Comparison of crystals with the bcc structure by density of states near the Fermi level and Fermi velocity

Runs with PBE in Elk 10.4.9 give the density of states near the Fermi level and Fermi velocity of 8 crystals with the bcc structure shown below. A prior relaxation with r2SCAN supplies the structures used here.

| crystal | DOS within 0.2 eV of the Fermi level (states/eV per atom) | mean Fermi velocity (×10⁵ m/s) |
|---|---|---|
| Al | 0.408 | 16.3 |
| W | 0.448 | 8.1 |
| Mo | 0.621 | 7.9 |
| Fe | 0.988 | 3.8 |
| Ta | 1.338 | 5.9 |
| Nb | 1.528 | 5.6 |
| Ti | 2.454 | 2.8 |
| La | 2.993 | 2.8 |

Across the table, densities of states near the Fermi level and Fermi velocities mostly move in opposite directions. Compare Ta with Fe: the density of states near the Fermi level of Ta is higher at 1.338 states/eV per atom (against 0.988 states/eV per atom), but its Fermi velocity of 5.9 ×10⁵ m/s is higher than the 3.8 ×10⁵ m/s of Fe.